This entry holds the maximum atomic spin moment, substitution energy, change in volume per atom and gap between filled and empty levels of 7 bromine-doped crystals that contain sulfur, as calculated with r2SCAN in the unnamed code.

```
crystal,crystal structure,defect,max. spin moment of an atom (μB),substitution energy (eV),change in volume (%),gap between filled and empty levels (eV)
GeSnSeS3,P1,"Br-doped, cell of 36 atoms",0.16,0.5,2.20,0.627
Mg4TeS3,Pm,"Br-doped, cell of 32 atoms",0.07,0.7,-0.81,0.588
Cu2AgPS4,Pmn2_1,"Br-doped, cell of 32 atoms",0.19,0.9,2.85,0.262
CdCu2GeS4,Pmn2_1,"Br-doped, cell of 32 atoms",0.20,1.1,2.43,0.211
Ag3AsS4,Pmn2_1,"Br-doped, cell of 32 atoms",0.16,-0.1,1.03,0.194
CuBS2,I-42d,"Br-doped, cell of 32 atoms",0.19,2.2,2.54,0.028
NaCrS2,R-3m,"Br-doped, cell of 28 atoms",3.00,0.8,2.32,0.000
```

The largest gap between filled and empty levels in the table belongs to Br-doped GeSnSeS3 (0.627 eV), the smallest to Br-doped NaCrS2 (0.000 eV). In most pairs of crystals, the one with the larger maximum atomic spin moment has the smaller gap between filled and empty levels. Br-doped Cu2AgPS4 and Br-doped Ag3AsS4 go against this tendency. Br-doped Cu2AgPS4 has the larger maximum atomic spin moment (0.19 μB against 0.16 μB), yet its gap between filled and empty levels is larger (0.262 eV against 0.194 eV).

All defects are taken as neutral. Their energies refer to atoms exchanged with the pure elements.